## Band gaps calculated for crystals of space group R-3m

Calculated values of the band gaps are reported for 6 crystals of space group R-3m. The unnamed code was used throughout, with HSE06+D3(BJ) as the method. All calculations were performed on geometries previously relaxed with PBE. Unlike the other columns, the mean atomic mass is determined by the composition alone and was not calculated.

| crystal | mean atomic mass (u) | band gap (eV) |
|---|---|---|
| LaCuO2 | 58.61 | 3.935 |
| InCuO2 | 52.59 | 1.487 |
| ScInN2 | 46.95 | 3.040 |
| AlAgO2 | 41.71 | 2.154 |
| ScAlN2 | 24.99 | 1.618 |
| LiAlO2 | 16.48 | 8.025 |

The band gap ranges from 1.487 eV for InCuO2 to 8.025 eV for LiAlO2. For the crystals in the table, the band gap gives no clear indication of the mean atomic mass.